# Calculated minimum direct gap and effective electron mass: crystals that contain tantalum

Each row holds one of 10 crystals that contain tantalum. The columns give minimum direct gap and effective electron mass. The values come from calculations with PBEsol in SIESTA. Before these calculations, all structures were relaxed with r2SCAN.

```
crystal,structure,minimum direct gap (eV),electron mass (mₑ)
ScTaPb2O6,Fm-3m,2.5,0.27
Ta2O5,Cm,3.0,2.28
LuScTa2O8,P2,4.0,1.69
LaScTa2O8,P2,4.0,2.20
LiTaN2,R-3m,1.8,0.66
LiTaO3,Pnma,2.6,1.03
ScTa3O9,Pnma,2.6,1.05
YScTaNbO8,P2,3.8,2.12
TaAgN2,R-3m,1.2,0.33
Ba2TaBiO6,R-3,2.6,0.47
```

Of the crystals in the table, Ta2O5 has the largest effective electron mass, at 2.28 mₑ. The smallest effective electron mass belongs to ScTaPb2O6, at 0.27 mₑ. Crystals with a larger minimum direct gap mostly have a larger effective electron mass as well. The rule has exceptions. One exception is LuScTa2O8. Its minimum direct gap of 4.0 eV exceeds the 3.0 eV of Ta2O5. Its effective electron mass, 1.69 mₑ, is nevertheless smaller than the 2.28 mₑ of Ta2O5.